Worked example: the bulk moduli of crystals of space group P6_3/mmc

The following table gives calculated values for the bulk moduli of 13 crystals of space group P6_3/mmc. The calculations were carried out in the unnamed code with PBEsol. The mean atomic mass is included for comparison. It is fixed by the formula and is not a computed result.

```
crystal,mean atomic mass (u),bulk modulus (GPa)
TiS,40,152
ZrC,52,234
Zr2InN,78,145
LaF,79,69
HfC,95,247
Ag,108,119
RhBi,156,132
PdBi,158,106
SnAu,158,89
TePt,161,137
CuAu3,164,171
Pt,195,280
PtBi,202,122
```

Of the crystals in the table, Pt has the highest bulk modulus, 280 GPa, and LaF has the lowest, 69 GPa. For the crystals listed, mean atomic mass and bulk modulus appear to be unrelated.